Volume per atom, formation energy and density of states near the Fermi level across crystals of space group P6_3/mmc

The following table covers 12 crystals of space group P6_3/mmc and gives their volume per atom, formation energy and density of states near the Fermi level as calculated with LDA in CP2K.

```
crystal   volume per atom (Å³)  formation energy (eV/atom)  DOS within 0.2 eV of the Fermi level (states/eV per atom)
NiTe2                   22.600                     −0.0240                                                       0.53
Ni2SbTe2                19.972                     −0.2092                                                       0.48
MnAs                    18.659                      0.1022                                                       0.81
FeSe2                   17.889                     −0.2353                                                       0.46
Zr2AlC                  16.619                     −0.7205                                                       0.34
MoAs                    15.536                     −0.2699                                                       0.47
CoSi                    14.059                      0.0979                                                       0.81
MoP                     13.978                     −0.7192                                                       0.42
V2GaC                   11.333                     −0.5978                                                       0.55
MnCoSi                  10.623                     −0.4228                                                       0.77
Ni2Si                   10.301                     −0.5518                                                       0.54
MoN                      9.724                     −0.8471                                                       0.38
```

NiTe2 has the largest volume per atom in the table, at 22.600 Å³, and MoN the smallest, at 9.724 Å³. The formation energy and the volume per atom mostly increase together across the table. Compare MnCoSi and Zr2AlC. The formation energy of MnCoSi is higher, −0.4228 eV/atom against −0.7205 eV/atom, yet its volume per atom of 10.623 Å³ is smaller than the 16.619 Å³ of Zr2AlC.